## Computed shear modulus, bulk modulus and mean nearest-neighbour distance of crystals that contain sulfur

Each row holds one of 10 crystals that contain sulfur. The columns give shear modulus, bulk modulus and mean nearest-neighbour distance. The values come from calculations with PET-OMat-S+D3(BJ) in UPET.

```json
[
  {"crystal": "Zn4TeSe2S", "structure": "Pm", "shear modulus (GPa)": 26.0, "bulk modulus (GPa)": 61.3, "mean nearest-neighbour distance (Å)": 2.42},
  {"crystal": "Ga3In5S8", "structure": "Cm", "shear modulus (GPa)": 18.2, "bulk modulus (GPa)": 30.8, "mean nearest-neighbour distance (Å)": 2.42},
  {"crystal": "HfTiS4", "structure": "P3m1", "shear modulus (GPa)": 23.8, "bulk modulus (GPa)": 41.1, "mean nearest-neighbour distance (Å)": 2.48},
  {"crystal": "Ga2Sb2Te3S3", "structure": "Cm", "shear modulus (GPa)": 13.0, "bulk modulus (GPa)": 25.2, "mean nearest-neighbour distance (Å)": 2.48},
  {"crystal": "Al3GaIn4Se6S2", "structure": "P3m1", "shear modulus (GPa)": 18.0, "bulk modulus (GPa)": 32.6, "mean nearest-neighbour distance (Å)": 2.53},
  {"crystal": "Al8Te4Se3S", "structure": "P3m1", "shear modulus (GPa)": 16.9, "bulk modulus (GPa)": 28.0, "mean nearest-neighbour distance (Å)": 2.54},
  {"crystal": "Hf3Se2S4", "structure": "C2/m", "shear modulus (GPa)": 27.9, "bulk modulus (GPa)": 39.6, "mean nearest-neighbour distance (Å)": 2.56},
  {"crystal": "Ga6In6Te5SeS6", "structure": "P31m", "shear modulus (GPa)": 13.1, "bulk modulus (GPa)": 26.5, "mean nearest-neighbour distance (Å)": 2.59},
  {"crystal": "TiSn3Se5S3", "structure": "Pm", "shear modulus (GPa)": 18.7, "bulk modulus (GPa)": 35.4, "mean nearest-neighbour distance (Å)": 2.59},
  {"crystal": "Ca2Mg4Se3S3", "structure": "P2/m", "shear modulus (GPa)": 46.0, "bulk modulus (GPa)": 66.2, "mean nearest-neighbour distance (Å)": 2.69}
]
```

The shear modulus is highest for Ca2Mg4Se3S3 (46.0 GPa). It is lowest for Ga2Sb2Te3S3 (13.0 GPa). The table shows a tendency. As the shear modulus grows, the bulk modulus mostly grows as well. The tendency fails for Ga3In5S8 and Al3GaIn4Se6S2. The shear modulus is 18.2 GPa for Ga3In5S8 and 18.0 GPa for Al3GaIn4Se6S2. The bulk modulus is 30.8 GPa for Ga3In5S8 and 32.6 GPa for Al3GaIn4Se6S2, so that of Ga3In5S8 is lower. Crystals that contain gallium number 4. Their shear modulus averages 15.6 GPa. The rest average 26.6 GPa.